A table of calculated electron affinity, minimum direct gap and ionisation energy for films with (0001) faces

Calculations with PBE in GPAW 26.7.0 with local orbitals gave the electron affinity, minimum direct gap and ionisation energy for 6 films with (0001) faces, which are tabulated below. The crystal structures had been relaxed with PBEsol before these calculations.

```
crystal         crystal structure                    film  electron affinity (eV)  minimum direct gap (eV)  ionisation energy (eV)
TiZnO3(0001)                  R-3                   9.2 Å                     3.3                    3.218                   6.467
Ge3N4(0001)                P6_3/m                   6.2 Å                     4.8                    1.233                   6.055
In2O3(0001)                  R-3c                   4.8 Å                     4.4                    1.262                   5.666
CaZn2Sb2(0001)                  –  8 Å, Zn at the surface                     4.8                    0.323                   5.097
CaCd2Sb2(0001)                  –  8 Å, Cd at the surface                     3.4                    0.756                   4.138
CaMg2Sb2(0001)                  –  8 Å, Mg at the surface                     2.6                    1.696                   4.044
```

The calculations placed TiZnO3(0001) at the top of the range in minimum direct gap, with 3.218 eV, and CaZn2Sb2(0001) at the bottom, with 0.323 eV. A larger minimum direct gap was, as a rule, accompanied by a smaller electron affinity. The tendency did not hold for TiZnO3(0001) compared with CaMg2Sb2(0001): with a larger minimum direct gap (3.218 eV against 1.696 eV), TiZnO3(0001) had a larger electron affinity, 3.3 eV against 2.6 eV. Averaged over the 3 crystals that contain calcium, the minimum direct gap was 0.925 eV. The remaining crystals averaged 1.904 eV.